The table lists the calculated distance to the site's neighbours and maximum gap near the Fermi level of 17 point defects in crystals that contain tin, obtained with r2SCAN in VASP 6.6.1.

| crystal | crystal structure | defect | mean distance to neighbours (Å) | max. gap near the Fermi level (eV) |
|---|---|---|---|---|
| Si3Sn | P-4m2 | 10% Bi | 2.67 | 0.2 |
| Si7Sn | P-4m2 | 3.57% Ga | 2.40 | 0.5 |
| Sn4Se3S5 | R3m | 25% Ga | 2.53 | 0.6 |
| GeSnSe2S2 | – | 16.7% Ga, sheet | 2.56 | 0.7 |
| MgGa2SnAs4 | I-42m | Hg-doped, cell of 40 atoms | 2.64 | 0.7 |
| PtSnSe4 | – | 25% Al, sheet | 2.57 | 1.0 |
| ZnSnP2 | I-42d | Cu-doped, cell of 32 atoms | 2.29 | 1.1 |
| NaSnN | P6_3mc | 12.5% Sb | 2.15 | 1.3 |
| Tl2SnAs2S6 | P-3 | Cd-doped, cell of 33 atoms | 2.54 | 1.3 |
| SnS2 | I4_1/amd | Ca-doped, cell of 24 atoms | 2.82 | 1.3 |
| Si4SnC5 | P3m1 | Ga-doped, cell of 40 atoms | 2.02 | 1.6 |
| Zn2SiSnN4 | Pc | 25% Al | 1.89 | 1.8 |
| BaHf2SnO6 | Pmm2 | 16.7% F | 2.17 | 2.0 |
| Si3SnO8 | Cmmm | Sb-doped, cell of 24 atoms | 2.07 | 2.0 |
| ZnSnO3 | R3c | Ga-doped, cell of 40 atoms | 2.02 | 2.1 |
| GeSnO4 | P-42_1m | Ga-doped, cell of 24 atoms | 1.99 | 2.1 |
| SnO2 | – | 25% In, sheet | 2.16 | 3.1 |

The maximum gap near the Fermi level is largest for SnO2 with 25% In (3.1 eV) and smallest for Si3Sn with 10% Bi (0.2 eV). As a tendency, a smaller maximum gap near the Fermi level is found together with a larger distance to the site's neighbours.

Against this tendency, Ca-doped SnS2 has a larger distance to the site's neighbours than Si7Sn with 3.57% Ga (2.82 Å and 2.40 Å) and still a larger maximum gap near the Fermi level (1.3 eV and 0.5 eV). The 5 crystals that contain oxygen have a mean maximum gap near the Fermi level of 2.3 eV, the others one of 1.0 eV.